**Computed minimum direct gaps of crystals that contain arsenic**

Here we turn to 9 crystals that contain arsenic. Their minimum direct gaps, as listed in the table, come from calculations with LDA performed in GPAW. For the structures themselves, a prior relaxation with r2SCAN was used. Strictly speaking, the mean atomic mass is not an outcome of the calculations but a consequence of the composition given by the formula.

```
crystal     structure  mean atomic mass (u)  minimum direct gap (eV)
K4CdAs2          R-3m                    60                     0.60
Tl3AsSe3          R3m                   132                     0.64
Al2InAs3        I-4m2                    66                     0.84
BaMg2As2        P-3m1                    67                     1.25
SrCa2As2        P-3m1                    64                     1.57
Al5As2P3           C2                    38                     1.78
Al7As6P            R3                    48                     1.95
TaNb2AsO10         Pm                    43                     2.15
Al6AsN5          P31m                    26                     2.87
```

Broadly speaking, mean atomic mass and minimum direct gap move in opposite directions: the crystals whose mean atomic mass is higher mostly show a smaller minimum direct gap. A comparison of BaMg2As2 with K4CdAs2 runs the other way. With 67 u against 60 u, the mean atomic mass of BaMg2As2 is higher, while its minimum direct gap, 1.25 eV against 0.60 eV, is larger. At the upper end of the minimum direct gap values stands Al6AsN5 with 2.87 eV. The lower end is held by K4CdAs2, with 0.60 eV.